Values of volume per atom and minimum optical phonon frequency were calculated for 11 crystals that contain germanium using PBE in the unnamed code and are tabulated here.

```
crystal,structure,volume per atom (Å³),min. optical phonon at Γ (cm⁻¹)
Si3Ge5,P3m1,22.35,56.4
Ge5Sn7,P3m1,31.24,25.6
WMoSi2Ge2,Cm,14.50,129.3
TaGe,P6_3/mmc,22.20,33.8
Ni2SiGe,P2_1/m,12.98,119.4
SiGeSnN4,P2_1/m,13.33,88.0
CaZnGeSe3,P-6,25.31,-130.3
TaWSi2Ge2,C2/m,15.05,129.8
MnPd2Ge,Heusler,15.05,98.2
Si3Ge,R3m,21.18,94.5
Zr3GeO8,C222,13.63,112.1
```

Across the table, Ge5Sn7 is at the top end of the volume per atom range with 31.24 Å³, and Ni2SiGe is at the bottom end with 12.98 Å³. Crystals with a larger volume per atom tend to have a lower minimum optical phonon frequency, though not without exception. TaWSi2Ge2 is an exception to this: its volume per atom is larger than that of SiGeSnN4 (15.05 Å³ against 13.33 Å³), yet its minimum optical phonon frequency is higher (129.8 cm⁻¹ against 88.0 cm⁻¹).

Imaginary phonon frequencies are listed as negative numbers in this table. Any such entry means the structure is not stable in its current form.